**Density and volume per atom of crystals that contain aluminium from calculation**

Calculations with SevenNet-l3i5+D3(BJ) in SevenNet 0.13.0 supplied the density and volume per atom shown here for 16 crystals that contain aluminium.

\begin{tabular}{lrrr}
\hline
crystal & structure & density (g/cm³) & volume per atom (Å³) \\
\hline
Al2GaBi3 & Imm2 & 6.409 & 32.4 \\
AlGa2InSb4 & Cm & 5.331 & 29.9 \\
GaAlAs2 & P3m1 & 4.476 & 22.9 \\
AlGa6InAs6P2 & Cm & 4.887 & 22.8 \\
Al2AsP & P-4m2 & 3.105 & 21.4 \\
Al2AsP & R3m & 3.108 & 21.4 \\
AlGaIn2S6 & R3 & 4.353 & 19.8 \\
Rb2AlAuF6 & Fm-3m & 5.230 & 16.2 \\
Y2ScAlN4 & P-42m & 4.226 & 15.0 \\
Sr3TaAl3Si2O14 & P321 & 4.516 & 12.9 \\
Y2AlN3 & Immm & 5.426 & 12.6 \\
AlInO3 & P6\_3/mmc & 5.691 & 11.1 \\
LaAlO3 & R-3c & 6.513 & 10.9 \\
LiAlO2 & P4\_12\_12 & 2.611 & 10.5 \\
LaYAl2O6 & P4/mmm & 5.987 & 10.5 \\
ScAlO3 & R3m & 3.819 & 10.4 \\
\hline
\end{tabular}

- Sorted by volume per atom, the crystals fall in no recognizable order of density.
- To obtain density in g/cm³, divide the mean atomic mass in u by the volume per atom in Å³ and multiply by 1.6605.
- Among all entries, Al2GaBi3 shows the largest volume per atom (32.4 Å³) and ScAlO3 the smallest (10.4 Å³).
- Similar volume per atom need not mean similar density: LaYAl2O6 (10.5 Å³, 5.987 g/cm³) and ScAlO3 (10.4 Å³, 3.819 g/cm³) show this.